# Calculated Grüneisen parameter, maximum zone-centre phonon frequency without LO shift and entropy at 298 K of crystals that contain germanium

Below are 11 crystals that contain germanium with their Grüneisen parameter, maximum zone-centre phonon frequency without LO shift and entropy at 298 K, all computed with PET-OMAD-S using UPET.

```
crystal                Grüneisen parameter at 300 K  max. phonon at Γ, no LO shift (cm⁻¹)  entropy at 298 K (J/(K·mol of atoms))
SiGe (Pmma)                                    0.50                                476.77                                     26
Ge5Sn (I-4m2)                                  0.66                                267.41                                     36
SiGe5 (I-4m2)                                  0.66                                382.23                                     30
Ge5C (I-4m2)                                   0.78                                517.66                                     28
ZnCu2GeTe4 (I-42m)                             0.95                                218.76                                     41
MgCdGe2O6 (R3)                                 1.30                                674.99                                     17
YGe (Cmcm)                                     1.48                                207.30                                     35
GeSnSeS (R3m)                                  1.53                                219.17                                     41
ScAuGe (half-Heusler)                          1.55                                230.07                                     36
TiPdGe (half-Heusler)                          1.67                                246.66                                     30
LiCu2Ge (Heusler)                              2.32                                404.67                                     33
```

In this table, a higher maximum zone-centre phonon frequency without LO shift usually comes with a lower entropy at 298 K. An exception: GeSnSeS has a higher maximum zone-centre phonon frequency without LO shift than YGe (219.17 cm⁻¹ against 207.30 cm⁻¹), yet its entropy at 298 K is higher (41 J/(K·mol of atoms) against 35 J/(K·mol of atoms)).